Listed below are 10 crystals of three elements with their formation energy, mean nearest-neighbour distance and density, as obtained from PET-OMat-S calculations in UPET 0.3.1.

| crystal | structure | formation energy (eV/atom) | mean nearest-neighbour distance (Å) | density (g/cm³) |
|---|---|---|---|---|
| FeNi4Pd2 | C2/m | 0.008 | 2.504 | 9.86 |
| AlNiCu3 | R3m | -0.013 | 2.529 | 7.52 |
| AlGa6Sb7 | R3m | -0.142 | 2.691 | 5.12 |
| AlCoCu2 | P4mm | -0.152 | 2.454 | 7.43 |
| MgMn6Ge6 | P6/mmm | -0.191 | 2.541 | 7.08 |
| In3AsP2 | Pm | -0.228 | 2.594 | 4.85 |
| InPtSn | P4/mmm | -0.479 | 2.801 | 10.35 |
| NaLi2Bi | Heusler | -0.484 | 3.037 | 4.74 |
| TiWN2 | P-3m1 | -0.928 | 2.159 | 10.80 |
| Zr2Hf3N5 | Immm | -1.817 | 2.251 | 11.04 |

The density is highest for Zr2Hf3N5 (11.04 g/cm³) and lowest for NaLi2Bi (4.74 g/cm³). Where the density is higher, the mean nearest-neighbour distance is mostly smaller. An exception is InPtSn: its density is higher than that of AlCoCu2 (10.35 g/cm³ against 7.43 g/cm³), but its mean nearest-neighbour distance is larger (2.801 Å against 2.454 Å).